Calculations with PBEsol in VASP 6.6.1 supplied the electronic permittivity, elastic constant C44 and longitudinal speed of sound of the 12 crystals of space group R3 shown in the table. These calculations do not show whether every crystal listed can actually be made. Some are known only on paper.

```
crystal     electronic relative permittivity  C44 (GPa)  longitudinal speed of sound (km/s)
ScAlGaBiO6                               5.4       72.1                                6.22
Zr3Si3N8                                 7.2       66.7                                7.31
In3BiO6                                  5.7       52.9                                5.21
Li2NbBiO6                                5.5       16.9                                4.33
MgTiZnSnO6                               4.9       45.5                                6.66
LaSc2AlO6                                4.7       78.8                                7.57
Y3AlO6                                   4.2       74.8                                6.91
Li2TiWO6                                 4.7       25.0                                5.32
Y2AlGaO6                                 4.4       88.4                                6.77
Cd2SiGeO6                                4.4       36.4                                6.33
ScGaIn2O6                                4.8       67.8                                6.62
Lu2GaInO6                                4.6       66.4                                5.56
```

In most pairs of crystals, the one whose longitudinal speed of sound is higher also has the higher elastic constant C44. One departure from the trend concerns MgTiZnSnO6 and ScAlGaBiO6. The longitudinal speed of sound is 6.66 km/s for MgTiZnSnO6 and 6.22 km/s for ScAlGaBiO6, while the elastic constant C44 is 45.5 GPa and 72.1 GPa respectively, so the elastic constant C44 of MgTiZnSnO6 is lower. Zr3Si3N8 is a further exception when compared with Y2AlGaO6. Its longitudinal speed of sound is higher, 7.31 km/s versus 6.77 km/s, but its elastic constant C44 is lower, 66.7 GPa versus 88.4 GPa.